The table below lists the bulk modulus, Poisson's ratio and volume per atom of 9 crystals of space group P-6m2 that contain sulfur. All values were calculated with PET-OMat-S+D3(BJ) in UPET.

\begin{tabular}{lrrr}
\hline
crystal & bulk modulus (GPa) & Poisson's ratio & volume per atom (Å³) \\
\hline
WMo3S8 & 59 & 0.2405 & 17.52 \\
WMo3Se2S6 & 60 & 0.2397 & 18.06 \\
WSeS & 58 & 0.2249 & 18.75 \\
WMoTe2S2 & 60 & 0.2326 & 20.53 \\
Al2SeS & 32 & 0.2542 & 22.86 \\
GaTlS2 & 32 & 0.2734 & 24.48 \\
GaInSeS & 30 & 0.2692 & 25.27 \\
Ga2TeS & 27 & 0.2021 & 25.66 \\
InS & 29 & 0.2486 & 26.16 \\
\hline
\end{tabular}

The volume per atom ranges from 17.52 Å³ for WMo3S8 to 26.16 Å³ for InS. The bulk modulus and the volume per atom vary largely in opposite directions: a higher bulk modulus usually coincides with a smaller volume per atom.

A counterexample is provided by WMoTe2S2 and WMo3S8. With a bulk modulus of 60 GPa, WMoTe2S2 exceeds the 59 GPa of WMo3S8 in this respect, yet its volume per atom is larger: 20.53 Å³, as opposed to 17.52 Å³ for WMo3S8. A comparison of averages gives a mean volume per atom of 18.71 Å³ for the 4 crystals that contain tungsten, against 24.89 Å³ for all other entries.